The table below lists the maximum zone-centre phonon frequency without LO shift, minimum optical phonon frequency and volume per atom of 10 crystals that contain sulfur, all calculated with MACE-MPA-0+D3(BJ) in MACE 0.3.16.

```
crystal     structure  max. phonon at Γ, no LO shift (cm⁻¹)  min. optical phonon at Γ (cm⁻¹)  volume per atom (Å³)
Bi4Te3S3         P2/m                                 226.2                             33.6                 30.00
In2Se2S          P3m1                                 263.1                            −41.4                 24.89
Sn3Se5S            Cm                                 275.4                             34.2                 25.07
Ga4Te2SeS          Pm                                 280.9                             53.1                 26.13
Zr2Se3S          P3m1                                 301.6                             24.3                 23.97
Bi2TeS2        I4_1md                                 307.1                            −36.8                 31.75
Hf3PtSe5S3       P3m1                                 309.9                             13.1                 22.47
Zr2SeS3         P-3m1                                 315.5                             15.9                 22.78
MgBeHg2S4        P3m1                                 580.3                             12.2                 21.96
AgSO3          P2_1/m                                1081.7                           −443.9                 12.99
```

The volume per atom and the maximum zone-centre phonon frequency without LO shift mostly ran in opposite directions: crystals with a larger volume per atom generally showed a lower maximum zone-centre phonon frequency without LO shift. Against this tendency, Bi2TeS2 had a larger volume per atom than In2Se2S (31.75 Å³ against 24.89 Å³) but a maximum zone-centre phonon frequency without LO shift that was higher (307.1 cm⁻¹ against 263.1 cm⁻¹). Of the crystals in the table, Bi2TeS2 had the largest volume per atom, at 31.75 Å³, and AgSO3 the smallest volume per atom, at 12.99 Å³. We listed imaginary phonon frequencies as negative numbers in the table. A negative frequency therefore meant that the structure was not stable in this form.